Computed volume per atom, effective electron mass, formation energy and density across crystals that contain indium

Below are 7 crystals that contain indium with their volume per atom, effective electron mass, formation energy and density, each calculated in GPAW using PW91.

```
crystal    structure  volume per atom (Å³)  electron mass (mₑ)  formation energy (eV/atom)  density (g/cm³)
ScInN2          R-3m                12.163                0.72                       -0.79            6.409
ScGaIn2O6         R3                11.971                0.28                       -2.12            6.108
AlGaInP3        Imm2                22.658                0.12                       -0.44            3.719
Ca2InAgO4     P4/mmm                17.327                0.35                       -1.70            4.394
Sr2InAgO4     P4/mmm                18.053                0.31                       -1.81            5.311
Ba2InAgO4     P4/mmm                19.096                0.27                       -1.84            6.102
ScAlInN3        P3m1                10.956                0.54                       -0.85            5.779
```

Crystals with a larger effective electron mass tend to have a smaller volume per atom. Compare Ca2InAgO4 with ScGaIn2O6: the effective electron mass of Ca2InAgO4 is larger at 0.35 mₑ (against 0.28 mₑ), but its volume per atom of 17.327 Å³ is larger than the 11.971 Å³ of ScGaIn2O6.